# Ionisation energy and band gap across films with (100) faces, as calculated

The table below lists the ionisation energy and band gap of 15 films with (100) faces, all calculated with LDA in CP2K 2026.2. These calculations start from structures that had already been relaxed with PBE.

```
crystal,crystal structure,film,ionisation energy (eV),band gap (eV)
Al2O3(100),Pbcn,10.6 Å,6.40,3.95
Si4Ge(100),C2/m,"5.6 Å, H-capped",5.14,1.81
Al2Ga3As5(100),Imm2,8.1 Å,5.19,1.10
TiO2(100),P4_2/mnm,4.6 Å,8.29,3.07
MgZnF4(100),P-42_1m,7.1 Å,9.29,4.35
Si2Ge3Sn(100),I-4m2,"8.2 Å, H-capped",4.25,0.91
Al2AsP(100),P-4m2,9.9 Å,5.54,0.82
ZrSO(100),P4/nmm,9.0 Å,6.31,1.56
Zn3Cd2TeSe4(100),Imm2,8.5 Å,5.62,1.33
Ga2O3(100),C2/m,12.1 Å,7.48,1.81
Zn4CdSe5(100),I-4m2,4.1 Å,5.81,2.12
GeSnO4(100),P-42_1m,4.7 Å,8.22,2.01
Sc3GaN4(100),I4/mmm,11.2 Å,4.28,0.82
ZrTiO4(100),I-4m2,3.9 Å,7.60,3.45
LaAlO3(100),I4/mcm,8.1 Å,6.46,3.64
```

Across the table, ionisation energies run from 4.25 eV for Si2Ge3Sn(100) to 9.29 eV for MgZnF4(100). In most rows, band gap and ionisation energy move together: a larger band gap usually comes with a higher ionisation energy. One pair that goes against it is Al2O3(100) and GeSnO4(100). Although Al2O3(100) has the larger band gap, 3.95 eV compared with 2.01 eV, its ionisation energy of 6.40 eV is lower than the 8.22 eV of GeSnO4(100). Si4Ge(100) and Zn3Cd2TeSe4(100) also go against the trend: Si4Ge(100) has the larger band gap, 1.81 eV against 1.33 eV, yet its ionisation energy is lower than that of Zn3Cd2TeSe4(100), 5.14 eV against 5.62 eV.